Calculated work function and surface energy for 8 films with (110) faces. Method PBE, program SIESTA.

| crystal | crystal structure | film | work function (eV) | surface energy (J/m²) |
|---|---|---|---|---|
| Ti3Co2NiSi3(110) | Amm2 | 5.2 Å | 3.79 | 2.7 |
| BeFeNi2(110) | P4/mmm | 5.4 Å | 4.60 | 2.7 |
| Al2CuRu(110) | Cmme | 6.5 Å | 4.48 | 1.8 |
| Hf3TiC2N2(110) | P4mm | 4.5 Å | 2.51 | 1.7 |
| MnNi2Sn(110) | Heusler | 8.6 Å | 4.15 | 1.5 |
| Ni2AuSn(110) | Heusler | 6.6 Å | 4.62 | 1.2 |
| CdCu2(110) | I4/mmm | 4.4 Å | 3.78 | 1.2 |
| InBi(110) | zinc blende | 19.4 Å | 3.94 | 0.3 |

No clear relation between work function and surface energy in this table.